# Comparing minimum direct gaps across crystals that contain germanium

For 8 crystals that contain germanium, the minimum direct gaps were calculated with PBE. The calculations were done in CP2K 2026.2. The table shows the results. Before these calculations, all structures were relaxed with r2SCAN+rVV10. The mean atomic mass depends only on the chemical formula. It is therefore not a calculated property.

\begin{tabular}{lrrr}
\hline
crystal & structure & mean atomic mass (u) & minimum direct gap (eV) \\
\hline
GeBiSb3S7 & P3m1 & 73 & 0.537 \\
HfSi2GeO8 & Pmm2 & 36 & 3.217 \\
GeSnSe2 & P4mm & 87 & 0.558 \\
HfTi2GeS8 & Pmm2 & 50 & 0.348 \\
HfGeSn2O8 & Pmm2 & 51 & 0.937 \\
GeBiSb3Te7 & P3m1 & 128 & 0.317 \\
GeBiSb3Se7 & P3m1 & 100 & 0.150 \\
HfTa2GeO8 & Pmm2 & 62 & 1.363 \\
\hline
\end{tabular}

Most crystals with a larger minimum direct gap show a lower mean atomic mass. This does not have to hold for every pair. Comparing GeSnSe2 and HfTi2GeS8 shows an exception. The minimum direct gap is larger for GeSnSe2 (0.558 eV) than for HfTi2GeS8 (0.348 eV). The mean atomic mass, however, is higher for GeSnSe2 (87 u) than for HfTi2GeS8 (50 u).

These results do not prove that the crystals can be made. Some of the crystals exist only on paper.